Static permittivity and elastic constant C13 of selected crystals of space group R3 that contain oxygen

Using VASP at the PBEsol level, the static permittivity and elastic constant C13 were obtained for 15 crystals of space group R3 that contain oxygen. They are listed below. The mean atomic mass is fixed by the formula and is not an output of the calculations.

| crystal | static relative permittivity | mean atomic mass (u) | C13 (GPa) |
|---|---|---|---|
| TiPbBi2O6 | 42 | 76.90 | 64 |
| Lu2ScAlO6 | 17 | 51.79 | 115 |
| KLiTa2O6 | 13 | 50.39 | 16 |
| ScGa2BiO6 | 26 | 48.94 | 87 |
| Na2NbBiO6 | 66 | 44.39 | 89 |
| LaY2AlO6 | 23 | 43.97 | 80 |
| YGa2InO6 | 16 | 43.92 | 118 |
| YAlGaInO6 | 16 | 39.64 | 88 |
| Y3AlO6 | 16 | 38.97 | 96 |
| Y2AlGaO6 | 25 | 37.05 | 81 |
| LaSc2AlO6 | 23 | 35.18 | 105 |
| NaLiGeTeO6 | 9 | 32.62 | 8 |
| Mg2TiSnO6 | 15 | 31.12 | 88 |
| ScAl3O6 | 13 | 22.19 | 116 |
| Mg2TiSiO6 | 14 | 22.06 | 89 |

No clear link between the elastic constant C13 and the mean atomic mass can be seen here. A similar elastic constant C13 need not mean a similar mean atomic mass: Lu2ScAlO6 and ScAl3O6 have elastic constants C13 of 115 GPa and 116 GPa but mean atomic masses of 51.79 u and 22.19 u.